## A look at the volume per atom and density of crystals that contain fluorine

Using VASP and PBE, I worked out the volume per atom and density of 10 crystals that contain fluorine. The results are gathered in the table. Unlike the other values, the mean atomic mass comes straight from the chemical formula.

```
crystal,volume per atom (Å³),density (g/cm³),mean atomic mass (u)
Y3Si2F (P-6m2),23.36,4.0,57.0
TaF4 (Pm-3m),12.56,6.8,51.4
HfNbF3 (Amm2),14.71,7.4,65.7
Si3F (Im-3m),14.98,2.9,25.8
SnF3 (P6/mmm),18.15,4.0,43.9
V2F (cubic Laves),14.20,4.7,40.3
Zn3CdF4 (Pm-3m),15.15,5.3,48.1
Na3F2 (P-3m1),24.29,1.5,21.4
Y2HfF (Cmmm),22.67,6.9,93.8
Ca2SnF6 (Fm-3m),15.69,3.7,34.8
```

The mean atomic mass and the density largely move in step: the higher the one, the higher the other, as a rule. Y3Si2F and Zn3CdF4 break the pattern. With 57.0 u, Y3Si2F has the higher mean atomic mass (against 48.1 u for Zn3CdF4), while its density of 4.0 g/cm³ is lower than the 5.3 g/cm³ of Zn3CdF4.

The atoms of Y3Si2F are heavier on average, yet it is less dense than Zn3CdF4. The reason is that they take up more room: 23.36 Å³ per atom against 15.15 Å³. Density is the mean atomic mass divided by the volume per atom, so the extra volume more than cancels the extra mass. If I sort the table by density, HfNbF3 comes out on top at 7.4 g/cm³ and Na3F2 at the bottom at 1.5 g/cm³.